Calculated volume per atom, maximum atomic spin moment and formation energy for crystals of three elements

VASP 6.6.1 calculations with PBE gave the volume per atom, maximum atomic spin moment and formation energy of the 8 crystals of three elements set out in the table. The mean atomic mass is not a calculated result. It follows directly from the formula.

| crystal | volume per atom (Å³) | max. spin moment of an atom (μB) | mean atomic mass (u) | formation energy (eV/atom) |
|---|---|---|---|---|
| MnFe2Co3 (P4/mmm) | 10.9 | 2.4 | 57.2 | 0.058 |
| Y3Mn13C2 (P6/mmm) | 13.4 | 1.8 | 55.8 | 0.022 |
| Mn6Zn5Rh2 (I-42m) | 14.2 | 3.4 | 66.3 | 0.012 |
| Mn3Pt9B5 (Amm2) | 12.9 | 3.9 | 116.2 | -0.262 |
| Lu5In4Fe2 (Pbam) | 22.5 | 1.6 | 131.4 | -0.300 |
| La3Ni5P (Imma) | 18.1 | 0.0 | 82.4 | -0.515 |
| V3RhB3 (Cmcm) | 10.0 | 0.0 | 41.2 | -0.627 |
| Lu3Fe2Si3 (Cmcm) | 17.2 | 0.0 | 90.1 | -0.705 |

Maximum atomic spin moment and formation energy broadly go together here: a larger maximum atomic spin moment usually comes with a higher formation energy. Mn3Pt9B5 goes against this: its maximum atomic spin moment is larger than that of MnFe2Co3 (3.9 μB against 2.4 μB), yet its formation energy is lower (-0.262 eV/atom against 0.058 eV/atom). Mean formation energy: -0.043 eV/atom for the 4 crystals that contain manganese, -0.537 eV/atom for all the others. Formation energy runs from -0.705 eV/atom for Lu3Fe2Si3 up to 0.058 eV/atom for MnFe2Co3. Expect the PBE densities to be slightly low, since the volumes usually come out slightly large.